Crystals that contain niobium compared by formation energy and density of states near the Fermi level

Below are the formation energy and density of states near the Fermi level of 8 crystals that contain niobium. The values are results of PBE calculations carried out with CP2K 2026.2. The column of mean atomic mass is derived from the formula of each crystal rather than calculated.

```
crystal    structure  mean atomic mass (u)  formation energy (eV/atom)  DOS within 0.2 eV of the Fermi level (states/eV per atom)
Na2NbCuO4      P-6m2                 33.30                     -1.5943                                                        0.2
BaSrNb2O6      Fm-3m                 50.68                     -2.8193                                                        0.3
BaSrNb2O6     P4/mmm                 50.68                     -2.8274                                                        0.3
NbGeO3          Amm2                 42.71                     -1.7910                                                        0.4
NbSi2C3         Imm2                 30.85                      0.0964                                                        0.4
TaNbSiGe        Pmm2                 93.64                     -0.2382                                                        0.4
TaNb2N3         Immm                 68.13                     -0.9940                                                        0.5
NbSiSnC         P3m1                 62.93                      0.5444                                                        0.7
```

For most crystals in the table, a higher formation energy corresponds to a higher density of states near the Fermi level. This does not hold for NbSi2C3 and TaNb2N3: NbSi2C3 has the higher formation energy of the two, 0.0964 eV/atom compared with -0.9940 eV/atom, while its density of states near the Fermi level of 0.4 states/eV per atom is lower than the 0.5 states/eV per atom of TaNb2N3. Separating the 3 crystals that contain silicon from the others gives mean formation energies of 0.1342 eV/atom and -2.0052 eV/atom, respectively. The formation energy ranges from -2.8274 eV/atom for BaSrNb2O6 (P4/mmm) to 0.5444 eV/atom for NbSiSnC.